Each row gives one of 8 crystals that contain tin. The columns hold the mean nearest-neighbour distance and formation energy, as calculated with PET-MAD-S 1.6+D3(BJ) in UPET 0.3.1.

| crystal | structure | mean nearest-neighbour distance (Å) | formation energy (eV/atom) |
|---|---|---|---|
| GeSn2N4 | P2_1/m | 1.9186 | 0.0579 |
| Cs2SnPbICl5 | Pmmm | 3.0209 | -1.6617 |
| CdSnAs2 | I-42d | 2.6225 | -0.1854 |
| MgSn2Br6 | P-31m | 2.7558 | -1.2361 |
| SiGeSn2 | R3m | 2.5084 | 0.0759 |
| Sn4SeS7 | Pm | 2.5753 | -0.5792 |
| Sn4Se5S3 | Cm | 2.6355 | -0.4920 |
| CdCu2SnSe4 | I-42m | 2.4572 | -0.4342 |

- The formation energy is highest for SiGeSn2, with 0.0759 eV/atom. It is lowest for Cs2SnPbICl5, with -1.6617 eV/atom.
- Sorting by formation energy roughly sorts by mean nearest-neighbour distance in the opposite direction. The match is not exact.
- CdSnAs2 and Sn4SeS7 do not fit the tendency. The formation energy is -0.1854 eV/atom for CdSnAs2 and -0.5792 eV/atom for Sn4SeS7. The mean nearest-neighbour distance is 2.6225 Å for CdSnAs2 and 2.5753 Å for Sn4SeS7, so the mean nearest-neighbour distance of CdSnAs2 is larger.